Results for crystals that contain sulfur: band gap and effective electron mass

Calculations with PBE+D3(BJ) in CP2K yield the band gap and effective electron mass of 12 crystals that contain sulfur, which the table collects.

| crystal | band gap (eV) | electron mass (mₑ) |
|---|---|---|
| Cd6Te4SeS (P3) | 0.385 | 0.1 |
| Sn3Se4S2 (P-1) | 0.403 | 0.3 |
| Al5GaTl6Se9S3 (P31m) | 0.472 | 0.1 |
| AlGa3In4Se6S2 (P3m1) | 0.519 | 0.1 |
| LiAgS (half-Heusler) | 0.597 | 0.1 |
| GeSn3S8 (P2/m) | 0.620 | 0.5 |
| SrSnS3 (Pnma) | 0.636 | 0.7 |
| GaIn3S4 (Pm) | 0.704 | 0.1 |
| La4Te3S3 (R3m) | 0.836 | 0.6 |
| Zn4TeS3 (Cm) | 0.840 | 0.2 |
| SI2O6 (C2/c) | 1.799 | 0.8 |
| SiS2 (Ibam) | 2.455 | 0.9 |

Averaged over the 3 crystals that contain gallium, the effective electron mass is 0.1 mₑ. Over the remaining crystals it is 0.5 mₑ. A larger effective electron mass is, for the most part, accompanied by a larger band gap. The tendency does not hold for Sn3Se4S2 and GaIn3S4. Although Sn3Se4S2 has a larger effective electron mass (0.3 mₑ, compared with 0.1 mₑ), its band gap is smaller: 0.403 eV against 0.704 eV.

Some of these crystals exist only on paper, and calculations of this kind do not reveal which of them can be made.